Surface energy and mean nearest-neighbour distance for a set of films that contain iridium

For 15 films that contain iridium we computed the surface energy and mean nearest-neighbour distance at the PET-OMAD-S level in UPET. The results are given in the following table.

| crystal | crystal structure | film | surface energy (J/m²) | mean nearest-neighbour distance (Å) |
|---|---|---|---|---|
| IrSn2(110) | fluorite | 4.5 Å | 1.0 | 2.651 |
| IrSn4(110) | Ccce | 8.5 Å | 0.8 | 2.642 |
| Ir3W(0001) | P6_3/mmc | 6.6 Å | 2.8 | 2.639 |
| Ta2NbIr(110) | Heusler | 4.5 Å | 2.3 | 2.614 |
| PdIr(10-11) | R-3m | 4.7 Å | 2.2 | 2.603 |
| IrRu(11-20) | R-3m | 8.1 Å | 3.2 | 2.574 |
| LaIrGe3(100) | I4mm | 6.6 Å | 1.0 | 2.570 |
| Pd2RhIr(010) | C2/m | 5.4 Å | 2.4 | 2.554 |
| LiGa2Ir(110) | Heusler | 10.6 Å | 1.0 | 2.549 |
| Al3Ir(11-20) | P6_3/mmc | 4.3 Å | 1.4 | 2.504 |
| IrRuSi2(110) | P4/mmm | 10.5 Å | 1.0 | 2.460 |
| AgIrSi2(100) | Pmn2_1 | 7.1 Å | 1.1 | 2.383 |
| PtIrSiGe(100) | Pmn2_1 | 7.2 Å | 1.8 | 2.370 |
| CoIrSiGe(100) | P2_1 | 9.4 Å | 1.4 | 2.370 |
| Ir2P(111) | antifluorite | 6.5 Å | 2.3 | 2.360 |

Looking at the mean nearest-neighbour distance, IrSn2(110) comes out on top with 2.651 Å, and Ir2P(111) comes last with 2.360 Å. The mean nearest-neighbour distance does not follow the surface energy in any obvious way here.